### Table of mean nearest-neighbour distance and surface energy: films that contain arsenic

The table below gives the mean nearest-neighbour distance and surface energy of 6 films that contain arsenic. All values were calculated with SevenNet-0 in SevenNet.

```json
[
  {"crystal": "GaAs(11-20)", "crystal structure": "wurtzite", "film": "12.0 Å", "mean nearest-neighbour distance (Å)": 2.47, "surface energy (J/m²)": 0.5},
  {"crystal": "GaIn2As2P(11-20)", "crystal structure": "P3m1", "film": "6.3 Å", "mean nearest-neighbour distance (Å)": 2.51, "surface energy (J/m²)": 0.5},
  {"crystal": "GaIn4As5(100)", "crystal structure": "Imm2", "film": "6.5 Å", "mean nearest-neighbour distance (Å)": 2.59, "surface energy (J/m²)": 0.4},
  {"crystal": "NaAs(100)", "crystal structure": "P2_12_12_1", "film": "5.9 Å", "mean nearest-neighbour distance (Å)": 2.70, "surface energy (J/m²)": 0.3},
  {"crystal": "Al5As2N3(100)", "crystal structure": "I-4m2", "film": "7.1 Å", "mean nearest-neighbour distance (Å)": 2.03, "surface energy (J/m²)": 0.8},
  {"crystal": "ScTaGa2As2(110)", "crystal structure": "F222", "film": "4.4 Å", "mean nearest-neighbour distance (Å)": 2.61, "surface energy (J/m²)": 0.5}
]
```

The largest mean nearest-neighbour distance in the table belongs to NaAs(100), at 2.70 Å. The smallest belongs to Al5As2N3(100), at 2.03 Å. If one sorts the crystals by mean nearest-neighbour distance, the surface energy mostly moves the other way: a larger mean nearest-neighbour distance tends to come with a lower surface energy. Compare ScTaGa2As2(110) with GaIn4As5(100). The mean nearest-neighbour distance of ScTaGa2As2(110) is larger (2.61 Å against 2.59 Å), while its surface energy is higher (0.5 J/m² against 0.4 J/m²), contrary to the tendency.